## Results for crystals that contain molybdenum: formation energy, volume per atom and density

Calculations with rev-vdW-DF2 in CP2K give the formation energy, volume per atom and density listed below for 11 crystals that contain molybdenum. Unlike the other columns, the mean atomic mass is not calculated but taken from the formula.

| crystal | structure | formation energy (eV/atom) | mean atomic mass (u) | volume per atom (Å³) | density (g/cm³) |
|---|---|---|---|---|---|
| ReMoTe2S2 | P-6m2 | −0.261 | 100.25 | 22.0 | 7.56 |
| ReW2MoSe8 | Pm | −0.433 | 106.80 | 21.5 | 8.25 |
| TiMoTe2Se2 | P3m1 | −0.599 | 92.83 | 24.2 | 6.38 |
| HfMoTe3S | P3m1 | −0.703 | 114.88 | 26.5 | 7.21 |
| Nb2WMoSe8 | Pmm2 | −0.723 | 91.45 | 21.7 | 7.01 |
| Ta2NbWMo2C3N3 | Cm | −0.695 | 75.72 | 10.4 | 12.08 |
| NbMo2 | I4/mmm | −0.107 | 94.94 | 16.5 | 9.58 |
| Mo4Se5S3 | P3m1 | −0.782 | 72.90 | 19.9 | 6.08 |
| ZrMoTe3Se | P3m1 | −0.629 | 108.16 | 27.6 | 6.51 |
| Ta2Nb2WMoC3N3 | Cm | −0.814 | 75.46 | 10.5 | 11.89 |
| TaMo3Te6S2 | P-6m2 | −0.375 | 108.21 | 24.8 | 7.26 |

The volume per atom ranges from 10.4 Å³ for Ta2NbWMo2C3N3 to 27.6 Å³ for ZrMoTe3Se. Crystals with a higher mean atomic mass tend to have a larger volume per atom as well. An exception is found in ReW2MoSe8 and TiMoTe2Se2: although the mean atomic mass of ReW2MoSe8 is higher (106.80 u against 92.83 u), its volume per atom is smaller than that of TiMoTe2Se2 (21.5 Å³ against 24.2 Å³). Not all of the crystals considered here are necessarily accessible, since calculations of this kind do not decide that, and some exist only on paper.